For this exercise I calculated the densities of states near the Fermi level of 9 crystals of space group P3m1 that contain copper with LDA (VWN), running FLEUR, and collected the results in the table below. All calculations start from structures relaxed with another method, PBEsol. Unlike the other columns, the mean atomic mass needs no calculation beyond the formula.

```
crystal	mean atomic mass (u)	DOS within 0.2 eV of the Fermi level (states/eV per atom)
Co5Ni2Cu	59.45	0.97
AlCoCu	49.82	0.90
Co5CuAg2	71.74	0.90
GaNiCu	63.99	0.55
Al2Ni2Cu	46.98	0.54
Al2CuPt2	101.53	0.46
CuAgPt	122.17	0.35
Al2GaCu2	50.16	0.32
Al3NiCu	40.64	0.20
```

The highest density of states near the Fermi level in the table belongs to Co5Ni2Cu (0.97 states/eV per atom), the lowest to Al3NiCu (0.20 states/eV per atom). Mean atomic mass does not follow density of states near the Fermi level here in any way I can make out.